The table below lists the density and volume per atom of 8 crystals of space group I-42d, calculated with LDA in the unnamed code. The column of mean atomic mass derives from the chemical formula rather than from the calculations.

```
crystal  mean atomic mass (u)  density (g/cm³)  volume per atom (Å³)
CO2                     14.67              3.3                   7.3
PbO2                    79.73              7.0                  18.8
AgInTe2                119.47              6.2                  31.9
ZnSnP2                  61.51              4.7                  21.7
ZnGeP2                  49.99              4.3                  19.2
SiO2                    20.03              2.3                  14.7
SnO2                    50.24              4.0                  20.9
SiN2                    18.70              1.9                  16.2
```

In general, a higher mean atomic mass goes with a higher density in this table, though not in every case. One case against the tendency: AgInTe2, with a higher mean atomic mass than PbO2 (119.47 u against 79.73 u), has a density of 6.2 g/cm³, which is lower than the 7.0 g/cm³ of PbO2. More room per atom explains the result: AgInTe2 has 31.9 Å³ per atom and PbO2 only 18.8 Å³, so AgInTe2 is the less dense crystal despite its heavier atoms. Volumes from LDA tend to be slightly smaller than measured ones, which makes the densities slightly too high.